### Crystals that contain oxygen and their calculated density of states near the Fermi level, maximum atomic spin moment and degree of spin polarisation near the Fermi level

The following table gives calculated values of density of states near the Fermi level, maximum atomic spin moment and degree of spin polarisation near the Fermi level for 7 crystals that contain oxygen. The calculations were carried out in CP2K 2026.2 at the LDA level. The geometries entering the calculations had been obtained earlier by relaxation with PBE. The mean atomic mass in the table is not a result of the calculations but follows directly from the chemical formula.

```
crystal           DOS within 0.2 eV of the Fermi level (states/eV per atom)  mean atomic mass (u)  max. spin moment of an atom (μB)  degree of spin polarisation (%)
MnSnBi2O6 (Cm)                                                         0.11                  68.8                              4.49                            17.30
MnO (rock salt)                                                        0.42                  35.5                              4.64                            46.25
MoSnO4 (Cmmm)                                                          0.39                  46.4                              1.72                            63.38
FeSnBi2O6 (Cm)                                                         0.35                  68.9                              3.80                            83.14
GaInCuO4 (R3m)                                                         0.23                  44.6                              0.60                            94.58
Y2MnFeO6 (Fm-3m)                                                       0.24                  38.5                              3.49                            97.12
Mg4CuO5 (R-3m)                                                         0.39                  24.1                              0.58                           100.00
```

Within the table, MnO has the largest maximum atomic spin moment, at 4.64 μB, while Mg4CuO5 has the smallest, at 0.58 μB. The degree of spin polarisation near the Fermi level and the maximum atomic spin moment broadly move in opposite directions, so that crystals whose degree of spin polarisation near the Fermi level is higher usually have a smaller maximum atomic spin moment. One pair that departs from this trend is MnO and MnSnBi2O6. Although the degree of spin polarisation near the Fermi level of MnO is higher (46.25 % compared with 17.30 %), its maximum atomic spin moment of 4.64 μB is larger than the 4.49 μB found for MnSnBi2O6. Splitting the table into the 3 crystals that contain manganese and the rest, we obtain mean maximum atomic spin moment values of 4.21 μB and 1.67 μB, respectively.

Whether every one of these crystals can be made is not something these calculations reveal, and some of them exist only on paper.